### Point defects in crystals that contain lithium and their calculated maximum shift of a host atom and maximum gap near the Fermi level

Listed below are maximum shift of a host atom and maximum gap near the Fermi level for 14 point defects in crystals that contain lithium. None of the values is measured, since all come from PBEsol calculations in VASP.

\begin{tabular}{lrrrr}
\hline
crystal & crystal structure & defect & max. shift of a host atom (Å) & max. gap near the Fermi level (eV) \\
\hline
Li2HfMoO6 & R3 & Li vacancy (3-fold site), cell of 39 atoms & 1.294 & 2.3 \\
LiZnP & half-Heusler & Li-on-Zn antisite, cell of 24 atoms & 0.039 & 1.2 \\
Li2AgCl3 & Immm & F interstitial, cell of 31 atoms & 0.714 & 2.9 \\
Li14P2N6O3 & P-3 & Li vacancy (9-fold site), cell of 24 atoms & 0.353 & 3.8 \\
LiBO2 & I-42d & O interstitial, cell of 33 atoms & 0.684 & 5.4 \\
CaLiP & P-62m & Li vacancy, cell of 26 atoms & 0.147 & 1.3 \\
Li3Al2GaO6 & C2/m & Li vacancy (site 1 of 2), cell of 35 atoms & 0.067 & 5.1 \\
LiAlO2 & R-3m & Al vacancy, cell of 51 atoms & 0.123 & 6.2 \\
LiO & P-62m & Li vacancy (site 2 of 2), cell of 35 atoms & 0.145 & 2.1 \\
Li2TaNbO6 & R3 & Li interstitial, cell of 41 atoms & 0.437 & 3.1 \\
Li2NbSbO6 & R-3 & Li vacancy, cell of 39 atoms & 0.103 & 2.8 \\
Li2S & antifluorite & Li vacancy, cell of 47 atoms & 0.165 & 3.3 \\
Li7SbO6 & R3 & Li vacancy (site 3 of 3), cell of 27 atoms & 0.344 & 3.6 \\
Li2AlInS4 & I-4 & Li vacancy (site 2 of 2), cell of 31 atoms & 0.055 & 2.7 \\
\hline
\end{tabular}

The Al vacancy in LiAlO2 shows the largest maximum gap near the Fermi level in the table, with 6.2 eV. The Li-on-Zn antisite in LiZnP lies at the other end, with 1.2 eV. The maximum gap near the Fermi level and the maximum shift of a host atom do not appear to be related in any clear way in these data. The 3 crystals that contain aluminium have a mean maximum gap near the Fermi level of 4.7 eV. The remaining crystals average 2.9 eV.